## Data on films with (110) faces: mean nearest-neighbour distance and density of states near the Fermi level

The values in this table are calculated mean nearest-neighbour distance and density of states near the Fermi level for 7 films with (110) faces, obtained with r2SCAN as implemented in VASP 6.6.1.

| crystal | crystal structure | film | mean nearest-neighbour distance (Å) | DOS within 0.2 eV of the Fermi level (states/eV per atom) |
|---|---|---|---|---|
| TiFe(110) | CsCl type | 4.1 Å | 2.3836 | 1.3 |
| Al2CuIr(110) | Cmme | 4.3 Å | 2.4899 | 0.5 |
| WAs(110) | I4_1md | 5.9 Å | 2.5212 | 0.5 |
| PtRu(110) | P4/mmm | 7.6 Å | 2.6059 | 1.5 |
| SnAs(110) | rock salt | 4.0 Å | 2.7014 | 0.7 |
| AuW(110) | CsCl type | 13.6 Å | 2.7456 | 1.0 |
| KHg2(110) | Imma | 6.5 Å | 3.2060 | 0.5 |

The density of states near the Fermi level and the mean nearest-neighbour distance show no clear relation in this table. KHg2(110) has the largest mean nearest-neighbour distance, 3.2060 Å, while TiFe(110) has the smallest, 2.3836 Å.